# Results for crystals that contain nickel: mean nearest-neighbour distance and shear modulus

For 12 crystals that contain nickel, the table gives the mean nearest-neighbour distance and shear modulus as calculated with MACE-MPA-0. The calculations were run in MACE. No calculation is involved in the mean atomic mass, which is obtained from the formula. Not every crystal considered here is necessarily one that can be made, and calculations like these do not settle the question. Some exist only on paper.

| crystal | structure | mean nearest-neighbour distance (Å) | shear modulus (GPa) | mean atomic mass (u) |
|---|---|---|---|---|
| NiPtMo | Imm2 | 2.67 | 122 | 116.57 |
| Fe3CoNi8 | P2/m | 2.50 | 101 | 58.00 |
| CoNi9Pt2 | P4/mmm | 2.52 | 97 | 81.44 |
| FeNi4 | C2/m | 2.49 | 90 | 58.12 |
| VCo2NiSi2 | Pmn2_1 | 2.30 | 67 | 47.28 |
| Zn2NiPt | Pmmm | 2.60 | 58 | 96.13 |
| Ni2Cu3Ag | Amm2 | 2.54 | 55 | 69.32 |
| TiZn2Ni | Heusler | 2.60 | 42 | 59.33 |
| Zr2NiPt | P2_1/m | 2.72 | 42 | 109.06 |
| AlCoNiCu | F-43m | 2.47 | 40 | 52.04 |
| SmNiPtSi2 | I4mm | 2.49 | 35 | 92.06 |
| Cr2NiTe4 | C2/m | 2.70 | 25 | 96.16 |

The shear modulus ranges from 25 GPa for Cr2NiTe4 to 122 GPa for NiPtMo. In this table, the mean nearest-neighbour distance and the shear modulus show no clear relation to each other. The crystals Fe3CoNi8 and SmNiPtSi2 have nearly the same mean nearest-neighbour distance, 2.50 Å and 2.49 Å, but clearly different values of the shear modulus, 101 GPa and 35 GPa.